Calculated density of states near the Fermi level and formation energy are given for 12 crystals that contain cadmium. The calculations used r2SCAN and were run in GPAW. Mean atomic masses in the table are derived from the formulae, not from the calculations.

```
crystal     structure  DOS within 0.2 eV of the Fermi level (states/eV per atom)  mean atomic mass (u)  formation energy (eV/atom)
Mg2CdH6         Fm-3m                                                       0.09                  18.6                        0.39
Cd6Sb3As         R-3m                                                       0.28                 111.5                        0.05
CdAu5           F-43m                                                       0.23                 182.9                        0.02
Cd4Ag5         I4/mmm                                                       0.27                 109.9                       -0.05
Mg2Cd3Ag3       P-6m2                                                       0.30                  88.7                       -0.12
CdAu2GeTe4      I-42m                                                       0.07                 136.2                       -0.16
Li2CdPb         F-43m                                                       0.11                  83.4                       -0.31
HgCdSe2        P4/mmm                                                       0.29                 117.7                       -0.39
Cd2TeSe        P4/nmm                                                       0.22                 107.8                       -0.50
Cd3TeSe2        P-3m1                                                       0.16                 103.8                       -0.55
LiLaCdSb2        Pmmm                                                       0.33                 100.4                       -0.70
Cd4HgO5          I4/m                                                       0.14                  73.0                       -1.04
```

Sorting the crystals by mean atomic mass gives no systematic ordering of the density of states near the Fermi level. The highest density of states near the Fermi level in the table belongs to LiLaCdSb2 (0.33 states/eV per atom), the lowest to CdAu2GeTe4 (0.07 states/eV per atom).